Here we list 7 crystals of space group P-4m2 together with their refractive index and minimum optical phonon frequency. The values are results of PBEsol calculations that we run in VASP.

| crystal | long-wavelength refractive index | min. optical phonon at Γ (cm⁻¹) |
|---|---|---|
| ZrHfGe2O8 | 2.08 | 57.2 |
| CsKMgSe2 | 2.14 | 53.8 |
| CsRbMgSe2 | 2.16 | 46.3 |
| CsNaMgSe2 | 2.19 | −48.8 |
| HfSiO4 | 2.21 | −137.9 |
| HfSnO4 | 2.29 | 37.4 |
| ZrHfTi2O8 | 2.35 | −128.8 |

Of all crystals in the table, ZrHfTi2O8 has the highest refractive index (2.35) and ZrHfGe2O8 the lowest (2.08). The table shows a tendency for minimum optical phonon frequency to fall where refractive index rises. Compare HfSnO4 with CsNaMgSe2: HfSnO4 has the higher refractive index, 2.29 against 2.19, while its minimum optical phonon frequency of 37.4 cm⁻¹ is higher than the −48.8 cm⁻¹ of CsNaMgSe2.

The table reports imaginary phonon frequencies with a minus sign, so a negative entry tells us that this form of the structure is not stable.